Distance to the site's neighbours, density of states near the Fermi level and change in volume per atom across a set of point defects in crystals that contain zirconium

For 13 point defects in crystals that contain zirconium, the table gives the distance to the site's neighbours, density of states near the Fermi level and change in volume per atom obtained from PBEsol calculations in Quantum ESPRESSO 7.5.

```json
[
  {"crystal": "ZrCoH3", "crystal structure": "Cmcm", "defect": "25% Ni", "mean distance to neighbours (Å)": 1.7296, "DOS within 0.4 eV of the Fermi level (states/eV per atom)": 0.42, "change in volume (%)": 0.33},
  {"crystal": "Zr3O", "crystal structure": "P6_322", "defect": "W-doped, cell of 24 atoms", "mean distance to neighbours (Å)": 2.1684, "DOS within 0.4 eV of the Fermi level (states/eV per atom)": 0.66, "change in volume (%)": -1.81},
  {"crystal": "ZrTiTaN3", "crystal structure": "P3m1", "defect": "W-doped, cell of 24 atoms", "mean distance to neighbours (Å)": 2.1923, "DOS within 0.4 eV of the Fermi level (states/eV per atom)": 0.37, "change in volume (%)": -0.26},
  {"crystal": "ZrN", "crystal structure": "rock salt", "defect": "12.5% V", "mean distance to neighbours (Å)": 2.2193, "DOS within 0.4 eV of the Fermi level (states/eV per atom)": 0.34, "change in volume (%)": -2.87},
  {"crystal": "ZrTi3N4", "crystal structure": "Cmmm", "defect": "12.5% O", "mean distance to neighbours (Å)": 2.2514, "DOS within 0.4 eV of the Fermi level (states/eV per atom)": 0.38, "change in volume (%)": 0.63},
  {"crystal": "ZrNbN2", "crystal structure": "Pmma", "defect": "6.25% O", "mean distance to neighbours (Å)": 2.2700, "DOS within 0.4 eV of the Fermi level (states/eV per atom)": 0.38, "change in volume (%)": 0.09},
  {"crystal": "Zr3Hf2N5", "crystal structure": "R-3m", "defect": "20% O", "mean distance to neighbours (Å)": 2.3053, "DOS within 0.4 eV of the Fermi level (states/eV per atom)": 0.33, "change in volume (%)": -0.01},
  {"crystal": "Zr2Hf2TiN5", "crystal structure": "R-3m", "defect": "20% B", "mean distance to neighbours (Å)": 2.3319, "DOS within 0.4 eV of the Fermi level (states/eV per atom)": 0.40, "change in volume (%)": 4.01},
  {"crystal": "Zr2HfN3", "crystal structure": "P-3m1", "defect": "F-doped, cell of 24 atoms", "mean distance to neighbours (Å)": 2.4165, "DOS within 0.4 eV of the Fermi level (states/eV per atom)": 0.34, "change in volume (%)": 1.29},
  {"crystal": "ZrHf4N5", "crystal structure": "I4/m", "defect": "20% Cl", "mean distance to neighbours (Å)": 2.4906, "DOS within 0.4 eV of the Fermi level (states/eV per atom)": 0.34, "change in volume (%)": 9.68},
  {"crystal": "ZrHfN2", "crystal structure": "P4/nmm", "defect": "Cl-doped, cell of 32 atoms", "mean distance to neighbours (Å)": 2.4908, "DOS within 0.4 eV of the Fermi level (states/eV per atom)": 0.34, "change in volume (%)": 3.02},
  {"crystal": "ZrTiSi2", "crystal structure": "Pmc2_1", "defect": "12.5% Hf", "mean distance to neighbours (Å)": 2.6933, "DOS within 0.4 eV of the Fermi level (states/eV per atom)": 0.37, "change in volume (%)": -0.23},
  {"crystal": "Zr2Fe", "crystal structure": "I4/mcm", "defect": "Co-doped, cell of 24 atoms", "mean distance to neighbours (Å)": 2.7060, "DOS within 0.4 eV of the Fermi level (states/eV per atom)": 1.08, "change in volume (%)": -0.03}
]
```

The density of states near the Fermi level ranges from 0.33 states/eV per atom for Zr3Hf2N5 with 20% O to 1.08 states/eV per atom for Co-doped Zr2Fe. Between the distance to the site's neighbours and the density of states near the Fermi level, no clear relation can be seen in these results. Averaged over the 9 crystals that contain nitrogen, the density of states near the Fermi level comes to 0.36 states/eV per atom. For the others the mean is 0.63 states/eV per atom. With a distance to the site's neighbours of 2.6933 Å for ZrTiSi2 with 12.5% Hf and 2.7060 Å for Co-doped Zr2Fe, the two are almost alike in this respect, while their densities of states near the Fermi level of 0.37 states/eV per atom and 1.08 states/eV per atom differ clearly.